Here we compare 12 crystals that contain tantalum. We calculate their volume per atom and formation energy with PBE+D3(BJ), using VASP.

```
crystal      structure  volume per atom (Å³)  formation energy (eV/atom)
TaNbO4           P-3m1                  12.6                      −2.285
TaMoS4             R3m                  17.8                      −1.075
TaNbW2S8          Pmm2                  18.0                      −1.043
ZrTaW2SeS7          Pm                  19.0                      −1.019
TaWSe2S2          C2/m                  19.2                      −0.719
Ti2Ta2Se3S5         Pm                  19.6                      −1.081
TaNb3Se4S4        P3m1                  20.0                      −0.995
TaMo3Te3S5          Pm                  20.0                      −0.682
Ta2PtWSe8         P3m1                  20.7                      −0.501
TaSn2Se3S3        P3m1                  22.5                      −0.560
Ta2Te3Se          P3m1                  24.2                      −0.432
TaBi2Se3          P3m1                  24.7                      −0.255
```

TaBi2Se3 has the largest volume per atom in the table, 24.7 Å³, and TaNbO4 has the smallest volume per atom, 12.6 Å³. On the whole, the crystals with the higher formation energy also have the larger volume per atom. TaNbW2S8 and Ti2Ta2Se3S5 break the tendency. The formation energy is higher for TaNbW2S8 (−1.043 eV/atom, against −1.081 eV/atom), while the volume per atom is smaller for TaNbW2S8 (18.0 Å³, against 19.6 Å³). If we take the 8 crystals that contain selenium, their volume per atom averages 21.2 Å³. The rest average 17.1 Å³.